## Calculated electron affinity, surface energy, minimum direct gap and mean nearest-neighbour distance for films that contain magnesium

This page collects the electron affinity, surface energy, minimum direct gap and mean nearest-neighbour distance of 12 films that contain magnesium, as calculated with PBEsol in VASP.

| crystal | crystal structure | film | electron affinity (eV) | surface energy (J/m²) | minimum direct gap (eV) | mean nearest-neighbour distance (Å) |
|---|---|---|---|---|---|---|
| MgHg4Te5(100) | I-4m2 | 9.2 Å | 4.274 | 0.2 | 0.78 | 2.76 |
| MgZn2HgS4(11-20) | P3m1 | 9.8 Å | 4.162 | 0.4 | 1.78 | 2.34 |
| Mg2SeS(010) | Pmmn | 10.6 Å | 3.061 | 0.4 | 2.43 | 2.59 |
| MgZn3S4(100) | Pmn2_1 | 5.7 Å | 3.283 | 0.5 | 2.88 | 2.28 |
| Mg3ZnS4(11-20) | P-6m2 | 6.3 Å | 3.418 | 0.5 | 2.26 | 2.38 |
| Mg2Sn3O8(100) | C2/m | 9.9 Å | 3.875 | 0.5 | 2.75 | 2.00 |
| MgZnNF(11-20) | P-6m2 | 7.0 Å | 3.177 | 0.6 | 1.59 | 1.94 |
| Mg4GaBi(11-20) | R-3m | 4.7 Å | 3.551 | 0.6 | 0.20 | 2.70 |
| MgZnO2(001) | I4_1/amd | 8.5 Å | 3.193 | 0.9 | 2.77 | 2.10 |
| Mg3Zn2O5(110) | I4/mmm | 8.5 Å | 2.951 | 0.9 | 2.12 | 2.10 |
| La2MgTiO6(010) | P2_1/c | 8.4 Å | 2.851 | 1.2 | 3.10 | 2.02 |
| MgSiN2(110) | I-42d | 8.1 Å | 2.824 | 2.2 | 2.67 | 1.79 |

Crystals with a higher surface energy mostly show a smaller electron affinity, with some exceptions. One exception is Mg4GaBi(11-20) against Mg2SeS(010): Mg4GaBi(11-20) has the higher surface energy (0.6 J/m² against 0.4 J/m²), yet its electron affinity is larger, at 3.551 eV compared with 3.061 eV. Of all the entries, MgHg4Te5(100) comes out with the largest electron affinity (4.274 eV) and MgSiN2(110) with the smallest electron affinity (2.824 eV).